Minimum optical phonon frequency and mean nearest-neighbour distance of crystals that contain carbon

The table lists minimum optical phonon frequency and mean nearest-neighbour distance for 10 crystals that contain carbon, calculated with PBE in VASP.

```
crystal           min. optical phonon at Γ (cm⁻¹)  mean nearest-neighbour distance (Å)
CO2 (P6_322)                              -292.13                                 1.39
SiPbC2 (P6_3mc)                             52.14                                 1.98
AlMo4P2C (P-3m1)                            68.11                                 2.35
Ga2CS (R3m)                                101.31                                 2.09
Ta2CN (P-6m2)                              126.09                                 2.25
HfNbCN (P3m1)                              157.78                                 2.28
CaAl2C2 (P2/m)                             157.84                                 2.09
Al4C3 (R-3m)                               169.07                                 1.97
Si5SnC6 (Cm)                               183.95                                 1.91
Si3C (P-4m2)                               188.48                                 2.07
```

Of all entries, Si3C reaches the highest minimum optical phonon frequency, 188.48 cm⁻¹, while CO2 has the lowest minimum optical phonon frequency, -292.13 cm⁻¹. No pattern connecting mean nearest-neighbour distance and minimum optical phonon frequency emerges from this table. The phonon table gives imaginary frequencies with a minus sign. Their presence means that the structure is not stable in this form.